Table of calculated formation energy, density and mean nearest-neighbour distance: crystals that contain aluminium

The table collects the calculated formation energy, density and mean nearest-neighbour distance of 14 crystals that contain aluminium, obtained with PET-MAD-S 1.6 as implemented in UPET.

| crystal | structure | formation energy (eV/atom) | density (g/cm³) | mean nearest-neighbour distance (Å) |
|---|---|---|---|---|
| Al2Pt | I4/mcm | -0.76 | 8.53 | 2.6249 |
| Al3Ir | Cu3Au type | -0.55 | 7.98 | 2.7187 |
| Nb2AlC | P6_3/mmc | -0.62 | 6.42 | 2.3535 |
| ScAlIn4N6 | P3m1 | -0.61 | 5.87 | 2.0749 |
| AlGaIn8As10 | Pm | -0.39 | 5.37 | 2.5812 |
| AlGa3Sb4 | P3m1 | -0.23 | 5.16 | 2.6612 |
| Al5InN6 | P2/m | -1.12 | 5.12 | 2.0340 |
| ZnAl | CsCl type | 0.14 | 4.95 | 2.7200 |
| Al3Ag | P-6m2 | 0.00 | 4.82 | 2.8165 |
| Li6AlIn5 | P3m1 | -0.33 | 4.62 | 2.8837 |
| Al6GaSb2As5 | R3m | -0.46 | 4.08 | 2.4875 |
| Al3Sb2P | I-4m2 | -0.35 | 3.75 | 2.5470 |
| Al5Cu | Cmmm | -0.04 | 3.67 | 2.7217 |
| ScAl3B2N6 | P3m1 | -1.15 | 3.36 | 1.7446 |

Crystals with a higher formation energy tend to have a larger mean nearest-neighbour distance as well. The tendency does not hold for ZnAl and Li6AlIn5. With a formation energy of 0.14 eV/atom, ZnAl exceeds Li6AlIn5 (-0.33 eV/atom), but its mean nearest-neighbour distance, 2.7200 Å, is smaller than that of Li6AlIn5, 2.8837 Å. The tendency is also broken by Al6GaSb2As5 and Al2Pt. The formation energy of Al6GaSb2As5 (-0.46 eV/atom) is higher than that of Al2Pt (-0.76 eV/atom), but the mean nearest-neighbour distance of Al6GaSb2As5 (2.4875 Å) is smaller than the 2.6249 Å reported for Al2Pt. The highest formation energy in the table is found for ZnAl (0.14 eV/atom), and the lowest formation energy for ScAl3B2N6 (-1.15 eV/atom). Calculations of this kind do not show whether all of these crystals can be made, and some of them exist only on paper.